Minimum direct gaps across crystals that contain carbon

We ran SG4 calculations in VASP on 10 crystals that contain carbon, and the table shows the resulting minimum direct gaps. The crystal structures used here had been relaxed beforehand with r2SCAN+D3(BJ). The mean atomic mass is not a result of the calculations but follows directly from the chemical formula.

| crystal | mean atomic mass (u) | minimum direct gap (eV) |
|---|---|---|
| Te2C (Pbcn) | 89.1 | 0.879 |
| CS2 (Pbcn) | 25.4 | 2.901 |
| CO2 (Pbcn) | 14.7 | 6.834 |
| H2C4SN (P2_1/c) | 12.0 | 2.880 |
| H2C3S2 (P2_1/c) | 14.6 | 1.216 |
| SnH20Se2C8Cl4 (P2_1/c) | 15.3 | 2.704 |
| H2C5S2BrN2 (P2_1/c) | 19.5 | 1.308 |
| H5C9SClO (P-1) | 11.6 | 1.282 |
| Se2C (Pbcn) | 56.7 | 2.118 |
| H2C7S6 (P-1) | 18.6 | 1.043 |

We could not find any clear connection between the minimum direct gap and the mean atomic mass in these crystals.

It should be kept in mind that some of these crystals exist only on paper, and calculations like these cannot show whether they can be made.